Listed here are 9 crystals that contain tellurium with their band gaps. These are calculated values, obtained with HSE06+D3(BJ) in VASP, not measurements. All structures were first relaxed with PBEsol. Only then were the listed properties calculated, with a different method. The mean atomic mass is not a result of the calculations. It follows directly from the chemical formula.

\begin{tabular}{lrrr}
\hline
crystal & structure & mean atomic mass (u) & band gap (eV) \\
\hline
Hg4Te3Se & P3m1 & 158 & 0.00 \\
CuBiTe2 & Pnma & 132 & 0.59 \\
Ag2Te & P2\_1/c & 114 & 0.00 \\
Cd4Te3Se & P3m1 & 114 & 1.26 \\
Cu2HgSiTe4 & I-42m & 108 & 0.82 \\
AlInCu2Te4 & I-4 & 97 & 1.47 \\
Zn4Te3Se & P3m1 & 90 & 1.65 \\
Sr4TeS3 & Pm-3m & 72 & 3.01 \\
Mg3TeSe2 & Cmc2\_1 & 60 & 3.40 \\
\hline
\end{tabular}

The values Zn4Te3Se 1.65 eV, Cd4Te3Se 1.26 eV, Hg4Te3Se 0.00 eV show the band gap decreasing steadily as one element is replaced by the next heavier member of its group. The mean atomic mass and the band gap tend to run in opposite directions here. Where the mean atomic mass is higher, the band gap is mostly smaller. CuBiTe2 and Ag2Te show an exception. The mean atomic mass is higher for CuBiTe2 (132 u, against 114 u for Ag2Te), yet the band gap of CuBiTe2 is larger: 0.59 eV against 0.00 eV.